Crystals of space group C222 that contain oxygen: computed lattice parameter b and lattice parameter a

Listed below are the lattice parameter b and lattice parameter a of 9 crystals of space group C222 that contain oxygen. The values were calculated with VASP at the LDA level.

```
crystal	b (Å)	a (Å)
Zr2HfTiO8	10.3186	5.5202
TiSn3O8	10.2119	5.5113
Ti3SnO8	9.8809	5.3422
ZrHfSi2O8	9.8017	5.2124
HfSi2O6	9.7702	5.1561
TiGe2O6	9.6617	5.3714
Si2SnO6	9.4752	5.1825
NbV3O8	9.2989	5.3215
Si2GeO6	8.9852	5.1109
```

- With 5.5202 Å, the lattice parameter a of Zr2HfTiO8 is the largest in the set. The smallest lattice parameter a, 5.1109 Å, is calculated for Si2GeO6.
- A larger lattice parameter b is generally accompanied by a larger lattice parameter a, although the trend is not strict.
- An exception is provided by HfSi2O6 and NbV3O8: HfSi2O6 has the larger lattice parameter b (9.7702 Å against 9.2989 Å), yet its lattice parameter a is smaller (5.1561 Å against 5.3215 Å).
- When the crystals are divided according to whether they contain silicon, mean lattice parameters a of 5.1655 Å (for the 4 that do) and 5.4133 Å (for the others) are obtained.